## Potassium-doped crystals and their change in volume per atom and distance to the site's neighbours

For 8 potassium-doped crystals, the table gives change in volume per atom and distance to the site's neighbours. The values come from PBE calculations run in the unnamed plane-wave code.

```
crystal     crystal structure                     defect  change in volume (%)  mean distance to neighbours (Å)
Cs2MnTe2                 C2/c  K-doped, cell of 30 atoms                -1.213                             3.96
Sr2NiTeO6                I4/m  K-doped, cell of 50 atoms                -0.376                             2.80
BaPd2As2               I4/mmm  K-doped, cell of 25 atoms                -0.170                             3.55
Ba3HfTi2O9               Pmm2  K-doped, cell of 30 atoms                 0.003                             2.95
BaSr                CsCl type  K-doped, cell of 32 atoms                 0.349                             4.26
La5Pb3               P6_3/mcm  K-doped, cell of 32 atoms                 0.727                             3.56
NaLuS2                   R-3m  K-doped, cell of 28 atoms                 2.434                             3.01
SrCeO3                   P3m1  K-doped, cell of 30 atoms                 2.891                             2.83
```

K-doped SrCeO3 and K-doped Cs2MnTe2 mark the two ends of the range in change in volume per atom, with 2.891 % and -1.213 %. Across these crystals, knowing the distance to the site's neighbours says little about the change in volume per atom. Similar distances to the site's neighbours (2.80 Å for K-doped Sr2NiTeO6, 2.83 Å for K-doped SrCeO3) do not bring similar changes in volume per atom here: -0.376 % against 2.891 %.